# Crystals that contain arsenic compared by minimum direct gaps

Using VASP 6.6.1 with LAK, we calculated the minimum direct gaps of 7 crystals that contain arsenic. Here are the numbers. The geometries come from an earlier relaxation with PBE+D3(BJ). The mean atomic mass column is derived from the formula alone and is not part of the computed results.

<table>
<tr><th>crystal</th><th>structure</th><th>mean atomic mass (u)</th><th>minimum direct gap (eV)</th></tr>
<tr><td>BiAsTeSe2</td><td>R3m</td><td>113.89</td><td>0.33</td></tr>
<tr><td>As2Se3</td><td>P2_1/c</td><td>77.35</td><td>1.60</td></tr>
<tr><td>AlB7As8</td><td>Imm2</td><td>43.88</td><td>0.62</td></tr>
<tr><td>Sb2As2Te3S3</td><td>Cm</td><td>87.23</td><td>0.33</td></tr>
<tr><td>MoAsF</td><td>R3m</td><td>63.29</td><td>1.73</td></tr>
<tr><td>Sb3AsTe5S</td><td>R3m</td><td>111.03</td><td>0.25</td></tr>
<tr><td>NbAsO4</td><td>Pmn2_1</td><td>38.64</td><td>2.97</td></tr>
</table>

Crystals with a higher mean atomic mass tend to have a smaller minimum direct gap, though not in every case. One exception is BiAsTeSe2 compared with Sb3AsTe5S: BiAsTeSe2 has the higher mean atomic mass of the two (113.89 u against 111.03 u), yet its minimum direct gap is larger (0.33 eV against 0.25 eV).